Density, volume per atom and formation energy of crystals that contain arsenic

Below are the density, volume per atom and formation energy of 7 crystals that contain arsenic. The values are results of SevenNet-0 calculations carried out with SevenNet.

```
crystal             density (g/cm³)  volume per atom (Å³)  formation energy (eV/atom)
KAg2AsO4 (I-42m)              5.028                 16.26                      -1.049
ScBAs2 (Amm2)                 4.683                 18.23                      -0.312
ZnAsS (Pnma)                  4.241                 22.49                      -0.365
NaAs (P2_12_12_1)             3.221                 25.24                      -0.388
Ga3SbAs2 (Cm)                 5.189                 25.64                      -0.265
Cs2CuAsCl6 (Fm-3m)            3.770                 27.17                      -1.244
In8As5P3 (Amm2)               5.090                 28.26                      -0.222
```

For most crystals in the table, a higher formation energy corresponds to a higher density. This does not hold for ZnAsS and KAg2AsO4: ZnAsS has the higher formation energy of the two, -0.365 eV/atom compared with -1.049 eV/atom, while its density of 4.241 g/cm³ is lower than the 5.028 g/cm³ of KAg2AsO4. In8As5P3 has the highest formation energy (-0.222 eV/atom) and Cs2CuAsCl6 the lowest (-1.244 eV/atom).